## Crystals that contain selenium, with calculated mean nearest-neighbour distance and band gap

The table lists mean nearest-neighbour distance and band gap for 7 crystals that contain selenium. All values were calculated with PBEsol in GPAW.

```
crystal      structure  mean nearest-neighbour distance (Å)  band gap (eV)
Zn3PbTe2Se2         Cm                               2.5530            0.8
NaHfCuSe3         Pnma                               2.5930            0.3
Ta2Se5            Pbam                               2.4291            0.2
Hf2SeS3           Imm2                               2.5543            0.2
ZrTiPb2Se6          Cm                               2.5369            0.1
NbCr2AlSe6          R3                               2.4946            0.0
Sn3TeSe2        I4/mmm                               2.9693            0.0
```

No clear trend connects mean nearest-neighbour distance with band gap for these crystals. Similar mean nearest-neighbour distance does not mean similar band gap here. Zn3PbTe2Se2 and Hf2SeS3 have 2.5530 Å and 2.5543 Å, but 0.8 eV and 0.2 eV.